# Density and mean nearest-neighbour distance for crystals with the half-Heusler structure that contain tin

Calculations with MS2 in GPAW gave the density and mean nearest-neighbour distance shown here. The table contains 9 crystals with the half-Heusler structure that contain tin. The mean atomic mass was taken from the formula, not from the calculations.

```
crystal	density (g/cm³)	mean nearest-neighbour distance (Å)	mean atomic mass (u)
ScAuSn	8.993	2.786	120
MgAuSn	8.571	2.776	113
LiAlSn	3.875	2.769	51
LiMgSn	3.869	2.755	50
MgCuSn	5.898	2.663	69
NbRhSn	9.030	2.658	105
ZrNiSn	7.950	2.631	90
HfNiSn	10.760	2.613	119
TiNiSn	7.375	2.544	75
```

In this table, the density does not follow the mean nearest-neighbour distance in any clear way.